The table collects calculated mean nearest-neighbour distance and formation energy for 13 crystals of three elements. The method was SevenNet-0, and the program SevenNet. Note the difference in kind: the mean atomic mass comes from the formula, not from the calculations.

| crystal | structure | mean nearest-neighbour distance (Å) | mean atomic mass (u) | formation energy (eV/atom) |
|---|---|---|---|---|
| TaW2Mo | Heusler | 2.78 | 161.1 | -0.1694 |
| NiCu3Pt2 | Cm | 2.54 | 106.6 | -0.1042 |
| AlIn2Sb3 | Cm | 2.79 | 103.7 | -0.1301 |
| ZrIrP2 | P4/nmm | 2.56 | 86.3 | -0.9107 |
| WMoN2 | P-3m1 | 2.19 | 77.0 | -0.3651 |
| CuBiO2 | Pma2 | 1.99 | 76.1 | -0.7784 |
| ScAuO2 | R-3m | 2.09 | 68.5 | -2.2674 |
| ZrHfO4 | P2_1/m | 2.07 | 55.6 | -3.4348 |
| Sr2In2O5 | Ima2 | 2.19 | 53.9 | -2.1478 |
| MnAlGe | P4/nmm | 2.55 | 51.5 | -0.2395 |
| Ni4Si3Ge | R3 | 2.39 | 49.0 | -0.3862 |
| Cd2SiO4 | Imma | 1.94 | 45.3 | -1.6390 |
| HfTi3O8 | P2 | 1.90 | 37.5 | -3.1900 |

Crystals with a larger mean nearest-neighbour distance mostly have a higher formation energy as well. The tendency has exceptions. One is ZrIrP2, which has a larger mean nearest-neighbour distance than WMoN2 (2.56 Å against 2.19 Å) but a formation energy of -0.9107 eV/atom, lower than the -0.3651 eV/atom of WMoN2.

Of all the crystals listed, NiCu3Pt2 has the highest formation energy (-0.1042 eV/atom) and ZrHfO4 the lowest (-3.4348 eV/atom). The mean formation energy is -2.2429 eV/atom for the 6 crystals that contain oxygen and -0.3293 eV/atom for the rest of the table.